### Crystals of three elements and their calculated band gaps

For 14 crystals of three elements, the table gives the band gaps. These are calculated values, obtained with RPBE+D3 in VASP 6.6.1. The mean atomic mass column is read off the formula of each crystal and was not calculated.

```
crystal           band gap (eV)  mean atomic mass (u)
In4SbAs3 (P3m1)            0.00                 100.7
In4Sb3As (P-43m)           0.00                 112.4
LiSnP (P4/nmm)             0.00                  52.2
AlB3As4 (P-43m)            0.88                  44.9
Cd3HgS4 (P-43m)            0.81                  83.3
Hg4Se3S (P-43m)            0.00                 133.9
KBH4 (F-43m)               6.47                   9.0
GeSnC14 (P-4m2)            1.70                  22.5
In2SbAs (P3m1)             0.00                 106.6
GaInS2 (Pmn2_1)            1.59                  62.2
CaLiBi (P4/nmm)            0.76                  85.3
Hg4SeS3 (P-43m)            0.00                 122.2
BiIO (P4/nmm)              1.51                 117.3
AlGaO3 (R3)                3.71                  28.9
```

As a rule of thumb, a higher mean atomic mass goes with a smaller band gap in this table, with some exceptions. BiIO and LiSnP go against this. Although BiIO has the higher mean atomic mass of the two (117.3 u and 52.2 u), its band gap of 1.51 eV is larger than the 0.00 eV of LiSnP. With RPBE+D3, calculated band gaps usually come out smaller than the measured values.